This table holds calculated electron affinity, ionisation energy and minimum direct gap for 7 films that contain caesium. The calculations used HSE06@PBE and were run in GPAW. Relaxation of the structures was done earlier with r2SCAN, not with the method used here.

```
crystal	crystal structure	film	electron affinity (eV)	ionisation energy (eV)	minimum direct gap (eV)
Cs2Se(001)	Pnma	10.7 Å	1.06	3.4	2.38
CsLuS2(11-20)	R-3m	7.9 Å	1.49	4.9	3.44
CsGeCl3(11-20)	R3m	11.6 Å	2.60	6.2	3.63
Cs2IBr(110)	P4/mmm	12.4 Å	1.24	5.8	4.58
Cs3BrCl2(11-20)	P-3m1	9.9 Å	1.12	6.1	5.00
CsCSN(100)	Pnma	4.0 Å	1.39	6.6	5.18
CsClO3(11-20)	R3m	6.3 Å	0.82	7.3	6.79
```

For CsClO3(11-20) the minimum direct gap is 6.79 eV, the largest value here. For Cs2Se(001) it is 2.38 eV, the smallest value. Where the minimum direct gap is larger, the ionisation energy is mostly higher too. An exception: Cs2IBr(110) has a larger minimum direct gap than CsGeCl3(11-20) (4.58 eV against 3.63 eV), yet its ionisation energy of 5.8 eV is lower than the 6.2 eV of CsGeCl3(11-20).